For 9 crystals of space group I-4m2 that contain antimony, we calculated the band gaps with r2SCAN in GPAW 26.7.0, and the results are gathered in the table below. All structures had first been relaxed with PBEsol, and the calculations were then done on those structures. The mean atomic mass is not a calculated result. It follows directly from the chemical formula.

```
crystal     band gap (eV)  mean atomic mass (u)
Al2GaSbAs2           1.37                    66
Al3SbP2              1.31                    44
Ga3SbAs2             0.54                    80
In3SbP2              0.35                    88
Al3Sb2P              1.20                    59
Al2GaSb2As           0.81                    74
Al3SbAs2             1.51                    59
In3SbAs2             0.00                   103
Ga2InSb3             0.24                   103
```

The largest band gap in the table belongs to Al3SbAs2 (1.51 eV). The smallest band gap belongs to In3SbAs2 (0.00 eV). There is a general tendency for the band gap to be smaller in crystals whose mean atomic mass is higher. Not every pair follows this. Although Al2GaSbAs2 has a higher mean atomic mass than Al3Sb2P (66 u against 59 u), its band gap is larger (1.37 eV against 1.20 eV). Averaged over the 5 crystals that contain aluminium, the band gap is 1.24 eV, compared with 0.28 eV for the remaining crystals. The series Al3SbAs2 1.51 eV, Ga3SbAs2 0.54 eV, In3SbAs2 0.00 eV changes only one element, taken from successive rows of one group. The band gap drops at every step.